**Formation energy, minimum direct gap and effective electron mass for a set of crystals of three elements**

The table below lists the formation energy, minimum direct gap and effective electron mass of 11 crystals of three elements, as calculated with r2SCAN in GPAW 26.7.0.

| crystal | structure | formation energy (eV/atom) | minimum direct gap (eV) | electron mass (mₑ) |
|---|---|---|---|---|
| In3As2P | I-4m2 | −0.389 | 0.37 | 0.03 |
| ZnGeAs2 | I-42d | −0.240 | 0.62 | 0.04 |
| MgGeAs2 | I-42d | −0.367 | 1.22 | 0.11 |
| HfSnO4 | P4/mmm | −2.631 | 1.57 | 0.26 |
| MgZn3O4 | Cm | −1.940 | 1.82 | 0.25 |
| Mg3Te2Se | Imm2 | −1.184 | 2.85 | 0.21 |
| MgZn3S4 | Pm | −1.162 | 2.96 | 0.22 |
| Li3YBr6 | Fm-3m | −1.767 | 3.74 | 0.46 |
| MgSiO3 | R-3c | −2.719 | 4.73 | 0.39 |
| Cs2ClF | R-3m | −2.525 | 5.63 | 0.42 |
| YAl3O6 | R3 | −3.342 | 5.92 | 0.48 |

Within this set, the largest effective electron mass belongs to YAl3O6 (0.48 mₑ), while the smallest effective electron mass is found for In3As2P (0.03 mₑ). Crystals with a larger effective electron mass tend, on the whole, to have a larger minimum direct gap as well. HfSnO4 departs from this tendency. Its effective electron mass is larger than that of Mg3Te2Se (0.26 mₑ against 0.21 mₑ), yet its minimum direct gap is smaller (1.57 eV against 2.85 eV). Of the crystals in the table, 3 contain arsenic. Their mean effective electron mass is 0.06 mₑ, while that of the remaining crystals is 0.34 mₑ.